# Data set on crystals of space group Fm-3m, with minimum optical phonon frequency, volume per atom and band gap

For 6 crystals of space group Fm-3m, minimum optical phonon frequency, volume per atom and band gap were calculated with rev-vdW-DF2 in CP2K and are given in the table.

| crystal | min. optical phonon at Γ (cm⁻¹) | volume per atom (Å³) | band gap (eV) |
|---|---|---|---|
| Li3Y | 224.77 | 23.45 | 0.00 |
| YAl3 | 142.97 | 20.27 | 0.00 |
| Ta3Nb | 122.45 | 18.01 | 0.00 |
| YCd3 | 89.71 | 22.88 | 0.00 |
| K3Bi | 57.23 | 40.65 | 0.21 |
| K2CuAsCl6 | −48.98 | 24.80 | 0.36 |

Of the crystals listed, K3Bi had the largest volume per atom, 40.65 Å³, and Ta3Nb the smallest volume per atom, 18.01 Å³. In most pairs of crystals, the one with the larger volume per atom also had the larger band gap. The comparison of K3Bi with K2CuAsCl6 ran the other way. With 40.65 Å³ against 24.80 Å³, K3Bi had the larger volume per atom, yet its band gap of 0.21 eV was smaller than the 0.36 eV of K2CuAsCl6.

In the table of phonon frequencies, a negative entry marked an imaginary frequency, which showed that the structure was not stable in this form.